## Maximum shift of a host atom and defect formation energy of selected point defects in crystals that contain aluminium

The table lists the maximum shift of a host atom and defect formation energy of 7 point defects in crystals that contain aluminium, calculated with PBEsol in VASP.

```
crystal	crystal structure	defect	max. shift of a host atom (Å)	defect formation energy (eV)
Al5SbAs2P2	Imm2	Sb interstitial, cell of 31 atoms	1.17	3.373
AlGa2AsN2	P3m1	As vacancy, cell of 23 atoms	0.40	-0.872
Al2Ga3InN6	P3m1	In-on-Ga antisite (site 2 of 3), cell of 36 atoms	0.16	1.463
AlP	Imm2	Al vacancy, −1% biaxial strain in the (110) plane, cell of 31 atoms	0.16	5.124
Al4Cu4PdSn	Cm	Al-on-Cu antisite (next to 4 Al, 3 Cu, 1 Pd and 2 Sn), cell of 30 atoms	0.14	0.826
Al2Ni	CdI2 type	Ni vacancy, cell of 26 atoms	0.09	1.655
TaAl2C2	P6_3/mmc	C vacancy, cell of 39 atoms	0.05	0.999
```

The highest defect formation energy belongs to the Al vacancy in AlP (5.124 eV) and the lowest to the As vacancy in AlGa2AsN2 (−0.872 eV). No consistent trend connects the maximum shift of a host atom with the defect formation energy in the table. Energies are given for neutral defects, taking the pure elements as the source and sink of atoms.